Band gap and formation energy of crystals that contain sulfur

Below, the band gap and formation energy of 14 crystals that contain sulfur are shown. These values were obtained from PBEsol calculations in VASP.

```
crystal,structure,band gap (eV),formation energy (eV/atom)
CdHgS2,Pmn2_1,0.210,-0.39
PbSnS2,Pmm2,0.000,-0.50
ZrMoS4,Cmmm,0.000,-0.92
LaCu3S3,R-3,1.154,-0.93
Cu8Se3S5,P3m1,0.000,-0.17
HgPb5S6,P-6m2,0.167,-0.36
TaInSe2S2,P2_1/c,0.000,-0.51
Sn2Pb2SeS3,I4/mmm,0.000,-0.49
MoPbSO2,P4/mmm,0.000,-1.18
HfVS4,P-4m2,0.000,-0.90
LiSbS2,P-3m1,0.930,-0.67
Zn3HgTe3S,P3m1,0.000,-0.35
LiGaSeS,P2/c,0.886,-0.84
Zn4Te2SeS,R3m,0.381,-0.52
```

No clear tendency links the band gap to the formation energy in these data. The formation energy ranges from −1.18 eV/atom for MoPbSO2 to −0.17 eV/atom for Cu8Se3S5. The band gaps obtained with PBEsol are usually smaller than measured band gaps.